How films with (110) faces differ in mean nearest-neighbour distance and surface energy

None of the values below were measured. The mean nearest-neighbour distance and surface energy of these 9 films with (110) faces were calculated with PET-OMAD-S in UPET.

```json
[
  {"crystal": "Hf6C5(110)", "crystal structure": "C2/m", "film": "9.3 Å", "mean nearest-neighbour distance (Å)": 2.173, "surface energy (J/m²)": 2.602},
  {"crystal": "PdPt(110)", "crystal structure": "I4_1/amd", "film": "9.8 Å", "mean nearest-neighbour distance (Å)": 2.659, "surface energy (J/m²)": 2.041},
  {"crystal": "ZrHfC2(110)", "crystal structure": "P4/mmm", "film": "7.0 Å", "mean nearest-neighbour distance (Å)": 2.259, "surface energy (J/m²)": 1.869},
  {"crystal": "TiIn(110)", "crystal structure": "P4/mmm", "film": "4.2 Å", "mean nearest-neighbour distance (Å)": 2.867, "surface energy (J/m²)": 1.339},
  {"crystal": "BSb(110)", "crystal structure": "zinc blende", "film": "9.2 Å", "mean nearest-neighbour distance (Å)": 2.222, "surface energy (J/m²)": 1.299},
  {"crystal": "ScInN2(110)", "crystal structure": "P4/mmm", "film": "6.8 Å", "mean nearest-neighbour distance (Å)": 2.227, "surface energy (J/m²)": 1.060},
  {"crystal": "TiSnO4(110)", "crystal structure": "I4_1md", "film": "7.1 Å", "mean nearest-neighbour distance (Å)": 1.906, "surface energy (J/m²)": 1.034},
  {"crystal": "YAu(110)", "crystal structure": "CsCl type", "film": "10.2 Å", "mean nearest-neighbour distance (Å)": 2.929, "surface energy (J/m²)": 0.929},
  {"crystal": "CuInS2(110)", "crystal structure": "I-42d", "film": "7.8 Å", "mean nearest-neighbour distance (Å)": 2.281, "surface energy (J/m²)": 0.460}
]
```

No clear pattern links mean nearest-neighbour distance and surface energy among these crystals. Looking at mean nearest-neighbour distance alone, YAu(110) leads with 2.929 Å, and TiSnO4(110) trails with 1.906 Å.